Computed values: mean nearest-neighbour distance, formation energy and band gap of crystals of space group Fmm2

The table covers 11 crystals of space group Fmm2. Its columns give the mean nearest-neighbour distance, formation energy and band gap, computed with r2SCAN+rVV10 in the unnamed code.

\begin{tabular}{lrrr}
\hline
crystal & mean nearest-neighbour distance (Å) & formation energy (eV/atom) & band gap (eV) \\
\hline
InB2As3 & 2.046 & 0.3575 & 0.0 \\
InB2Sb3 & 2.238 & 0.7023 & 0.0 \\
InB2P3 & 1.958 & 0.1282 & 0.0 \\
BP & 1.848 & -0.0632 & 0.3 \\
MnCrAl2Cl4O4 & 2.027 & -2.3048 & 0.5 \\
ScB2N3 & 1.543 & -1.2336 & 1.2 \\
AlGa2N3 & 1.818 & -0.5796 & 1.6 \\
InB2N3 & 1.558 & -0.6795 & 2.5 \\
GaB2N3 & 1.517 & -0.9432 & 3.3 \\
AlB2N3 & 1.512 & -1.1915 & 3.4 \\
BN & 1.443 & -1.4071 & 3.9 \\
\hline
\end{tabular}

The highest formation energy belongs to InB2Sb3, with 0.7023 eV/atom. The lowest formation energy belongs to MnCrAl2Cl4O4, with -2.3048 eV/atom. Compare the formation energy with the band gap. In most cases the crystal whose formation energy is higher has the smaller band gap. Compare GaB2N3 and MnCrAl2Cl4O4. GaB2N3 has the higher formation energy, -0.9432 eV/atom against -2.3048 eV/atom. But its band gap, 3.3 eV, is larger than the 0.5 eV of MnCrAl2Cl4O4.